## Band gaps across a set of crystals that contain nitrogen

For 10 crystals that contain nitrogen I calculated the band gaps with LDA, using ABINIT. The results are in the table. The geometries came from an earlier relaxation with PBE. I took the mean atomic mass directly from the formula, as it did not come out of the calculations.

| crystal | structure | mean atomic mass (u) | band gap (eV) |
|---|---|---|---|
| BC2N | Pmm2 | 12 | 1.64 |
| BN | wurtzite | 12 | 5.06 |
| Mg3ZnN | Pm-3m | 30 | 0.00 |
| Ge3N4 | I-43d | 39 | 1.59 |
| Ge3N4 | P6_3/m | 39 | 1.86 |
| YAl2InN4 | Cmmm | 39 | 0.81 |
| SrZn2N2 | P-3m1 | 49 | 0.43 |
| Sn3N4 | P6_3/m | 59 | 0.00 |
| TaNbCN | P3m1 | 75 | 0.00 |
| WMoBr2N2 | P-6m2 | 78 | 0.00 |

The mean atomic mass and the band gap tended to move in opposite directions: where the mean atomic mass was higher, the band gap was mostly smaller. This did not hold for SrZn2N2 compared with Mg3ZnN. With a higher mean atomic mass of 49 u against 30 u, SrZn2N2 still had a larger band gap, 0.43 eV against 0.00 eV.

Measured band gaps are usually larger than those calculated with LDA.